### Young's modulus, minimum optical phonon frequency, magnetocrystalline anisotropy per volume and elastic constant C12 across a set of crystals that contain nickel

Using VASP 6.6.1 with PBEsol, I calculated the Young's modulus, minimum optical phonon frequency, magnetocrystalline anisotropy per volume and elastic constant C12 of 6 crystals that contain nickel, as listed below.

```
crystal     structure  Young's modulus (GPa)  min. optical phonon at Γ (cm⁻¹)  magnetic anisotropy per volume, positive for an easy axis (MJ/m³)  C12 (GPa)
CaCoNiGe2       I-4m2                 132.97                           121.36                                                              0.008      46.86
MnNi3      Cu3Au type                 271.49                           221.27                                                              0.000     159.49
FeNiPd2        P4/mmm                 229.37                           133.05                                                             −0.478     160.21
FeNi3      Cu3Au type                 276.29                           209.72                                                             −0.078     177.10
Ni3Pt      Cu3Au type                 268.35                           159.30                                                              0.000     194.30
Co2NiPt        P4/mmm                 314.21                           139.53                                                              4.564     200.13
```

There was no clear trend between the magnetocrystalline anisotropy per volume and the Young's modulus in this set.